Here we give the change in volume per atom and distance to the site's neighbours of 9 platinum-doped crystals. The values come from SevenNet-l3i5 calculations in SevenNet 0.13.0.

```
crystal	crystal structure	defect	change in volume (%)	mean distance to neighbours (Å)
SrLiTiH6	F-43m	Pt-doped, cell of 36 atoms	-1.6	1.66
NiRuSi4	Cmmm	Pt-doped, +3% biaxial strain in the (110) plane, cell of 24 atoms	0.6	2.53
NbNiSi	half-Heusler	Pt-doped, cell of 24 atoms	1.6	2.54
HfNi2	cubic Laves	Pt-doped, cell of 24 atoms	1.9	2.55
Li3Au	Fm-3m	Pt-doped, cell of 32 atoms	-2.1	2.69
Al3Pd2	P-3m1	Pt-doped, cell of 30 atoms	0.0	2.70
IrRu	R-3m	Pt-doped, cell of 32 atoms	0.2	2.73
AuIrMo6	Pm-3	Pt-doped, cell of 32 atoms	-0.2	2.80
CuBiSeO	P4/nmm	Pt-doped, cell of 32 atoms	2.3	2.83
```

No clear pattern connects the change in volume per atom with the distance to the site's neighbours in this table. The mean change in volume per atom is 1.4 % for the 3 crystals that contain nickel, and −0.2 % for the rest. The change in volume per atom ranges from −2.1 % for Pt-doped Li3Au to 2.3 % for Pt-doped CuBiSeO.